The table below lists the surface energy and mean nearest-neighbour distance of 11 films with (111) faces that contain gold. I calculate all values with EAM in LAMMPS.

| crystal | crystal structure | film | surface energy (J/m²) | mean nearest-neighbour distance (Å) |
|---|---|---|---|---|
| AuPt3(111) | Cu3Au type | 4.6 Å | 1.7 | 2.65 |
| Co3Au(111) | Cu3Au type | 6.3 Å | 1.6 | 2.56 |
| Ag3Au(111) | Cu3Au type | 4.8 Å | 0.9 | 2.76 |
| CuAu3(111) | Cu3Au type | 4.6 Å | 1.3 | 2.62 |
| Au3Pt(111) | Cu3Au type | 7.0 Å | 0.6 | 2.80 |
| NiAu3(111) | Cu3Au type | 6.8 Å | 1.0 | 2.71 |
| Cu3Au(111) | Cu3Au type | 4.4 Å | 1.3 | 2.52 |
| AuPd3(111) | Cu3Au type | 4.5 Å | 1.4 | 2.69 |
| Au3Pd(111) | Cu3Au type | 9.5 Å | 1.1 | 2.77 |
| Au(111) | fcc | 21.2 Å | 1.2 | 2.83 |
| AgAu3(111) | Cu3Au type | 7.0 Å | 0.9 | 2.80 |

I see a tendency for the mean nearest-neighbour distance to be smaller in crystals whose surface energy is higher. Compare Au(111) with Ag3Au(111). The surface energy is 1.2 J/m² for Au(111) and 0.9 J/m² for Ag3Au(111). The mean nearest-neighbour distance is 2.83 Å and 2.76 Å. So Au(111) has the higher surface energy and yet the larger mean nearest-neighbour distance. Au(111) has the largest mean nearest-neighbour distance in the table, 2.83 Å, and Cu3Au(111) the smallest, 2.52 Å.